The effective electron mass and effective hole mass of 7 crystals that contain boron were calculated with PBEsol in VASP and are gathered in the table that follows. The mean atomic mass in the table is not a calculated result but follows directly from the chemical formula.

| crystal | mean atomic mass (u) | electron mass (mₑ) | hole mass (mₑ) |
|---|---|---|---|
| Sc2Al3BN6 (Cm) | 22.14 | 1.273 | 3.997 |
| ScAlB2N4 (P1) | 18.70 | 0.957 | 1.225 |
| InB5N6 (P31m) | 21.08 | 0.956 | 0.964 |
| ScInBN3 (P3m1) | 35.43 | 0.376 | 0.641 |
| InBN2 (Pmn2_1) | 38.41 | 0.317 | 0.559 |
| B2SbAs (R3m) | 54.58 | 0.303 | 0.222 |
| In2BN3 (P3m1) | 47.08 | 0.068 | 0.150 |

Without exception, the ranking by effective electron mass matches the ranking by effective hole mass. At 3.997 mₑ, the effective hole mass of Sc2Al3BN6 is the largest listed, whereas that of In2BN3, at 0.150 mₑ, is the smallest. A mean effective hole mass of 1.954 mₑ is found for the 3 crystals that contain scandium, compared with 0.474 mₑ for all other entries.